For 8 crystals that contain cerium, the volume per atom, degree of spin polarisation near the Fermi level and net spin moment per atom given here were obtained from PBEsol calculations carried out with VASP.

\begin{tabular}{lrrrr}
\hline
crystal & structure & volume per atom (Å³) & degree of spin polarisation (\%) & net moment per atom (μB) \\
\hline
CeAlSn & I4\_1md & 24.844 & 83.5 & 0.34 \\
CeAlSi & I4\_1md & 20.825 & 70.5 & 0.29 \\
CeDyFe2Si2 & P4mm & 17.139 & 58.9 & 0.80 \\
CeCdPd & P-62m & 21.755 & 56.8 & 0.19 \\
KCeCo2O6 & P4/mmm & 10.533 & 51.2 & 0.33 \\
CeGa2Pd2 & P4/nmm & 18.386 & 46.7 & 0.14 \\
CeRuSi & P4/nmm & 19.157 & 41.5 & 0.11 \\
CeCoRu & Imma & 15.752 & 30.6 & 0.21 \\
\hline
\end{tabular}

The degree of spin polarisation near the Fermi level ranges from 30.6 % for CeCoRu up to 83.5 % for CeAlSn. There is a general tendency for the net spin moment per atom to be larger in crystals whose degree of spin polarisation near the Fermi level is higher. The tendency does not hold for every pair. CeGa2Pd2 has the higher degree of spin polarisation near the Fermi level (46.7 % against 30.6 % for CeCoRu), yet its net spin moment per atom of 0.14 μB is smaller than that of CeCoRu, at 0.21 μB.